Crystals that contain titanium, calculated Fermi velocity, mean nearest-neighbour distance and formation energy

Listed are 7 crystals that contain titanium with their Fermi velocity, mean nearest-neighbour distance and formation energy, all computed at the r2SCAN level in the unnamed code.

| crystal | structure | mean Fermi velocity (×10⁵ m/s) | mean nearest-neighbour distance (Å) | formation energy (eV/atom) |
|---|---|---|---|---|
| ZrTiN2 | P-6m2 | 4.18 | 2.192 | -1.801 |
| ZrTi2O | Cmmm | 3.15 | 2.145 | -1.570 |
| ZrTi2N | Cmmm | 3.80 | 2.119 | -1.120 |
| TiPd2 | Immm | 4.12 | 2.675 | -0.662 |
| TiPd2Sn | Heusler | 3.71 | 2.779 | -0.616 |
| ZrTi2C | Cmmm | 3.02 | 2.158 | -0.522 |
| Ti2Mo | I4/mmm | 2.75 | 2.692 | -0.048 |

The Fermi velocity is highest for ZrTiN2 and lowest for Ti2Mo, at 4.18 ×10⁵ m/s and 2.75 ×10⁵ m/s. Fermi velocity and formation energy tend to run opposite ways: a higher Fermi velocity mostly means a lower formation energy. TiPd2 and ZrTi2O run against the tendency. TiPd2 has the higher Fermi velocity, 4.12 ×10⁵ m/s against 3.15 ×10⁵ m/s, yet the higher formation energy, -0.662 eV/atom against -1.570 eV/atom.